## Calculated effective hole mass, formation energy and maximum zone-centre phonon frequency without LO shift of crystals that contain mercury

The table below gathers 18 crystals that contain mercury and gives their effective hole mass, formation energy and maximum zone-centre phonon frequency without LO shift, all calculated with r2SCAN in the unnamed plane-wave code.

```
crystal             hole mass (mₑ)  formation energy (eV/atom)  max. phonon at Γ, no LO shift (cm⁻¹)
CaHgSO (P6_3mc)                0.5                      −1.578                                527.64
BaHgSe2 (R-3m)                 0.8                      −1.260                                255.16
MgZn2HgTe4 (P-4m2)             0.2                      −0.580                                282.79
Na4HgSb2 (R-3m)                0.6                      −0.478                                188.71
ZnCdHgTe3 (P3m1)               0.1                      −0.422                                177.46
Mg2Cd2HgTe5 (R3m)              0.2                      −0.686                                272.08
ZnHgSe2 (Cm)                   0.1                      −0.525                                206.22
HgPbTe2 (R3m)                  0.5                      −0.217                                130.37
Zn2CdHgS4 (R3m)                0.4                      −0.725                                333.51
Na4HgAs2 (R-3m)                0.7                      −0.522                                232.04
BeHg2S3 (Imm2)                 0.3                      −0.516                                534.84
Zn2HgTe3 (P6_3mc)              0.2                      −0.414                                194.63
Cd5HgSe3S3 (P3m1)              0.2                      −0.696                                288.24
ZnCd3HgSe5 (Cm)                0.2                      −0.666                                206.81
Zn5HgSe2S4 (P3m1)              0.5                      −0.803                                335.20
Zn3Hg2SeS4 (I-4m2)             0.3                      −0.665                                311.50
Zn2HgTe2Se (P3m1)              0.1                      −0.479                                213.86
ZnCdHgTe3 (Imm2)               0.1                      −0.430                                171.16
```

Of all the crystals listed, BeHg2S3 has the highest maximum zone-centre phonon frequency without LO shift, namely 534.84 cm⁻¹, and HgPbTe2 the lowest, namely 130.37 cm⁻¹. As a rule, crystals with a higher formation energy here have a lower maximum zone-centre phonon frequency without LO shift, though the pattern is not without exceptions. BeHg2S3 and BaHgSe2 go against the tendency: BeHg2S3 has the higher formation energy of the two (−0.516 eV/atom against −1.260 eV/atom), while its maximum zone-centre phonon frequency without LO shift is higher (534.84 cm⁻¹ against 255.16 cm⁻¹).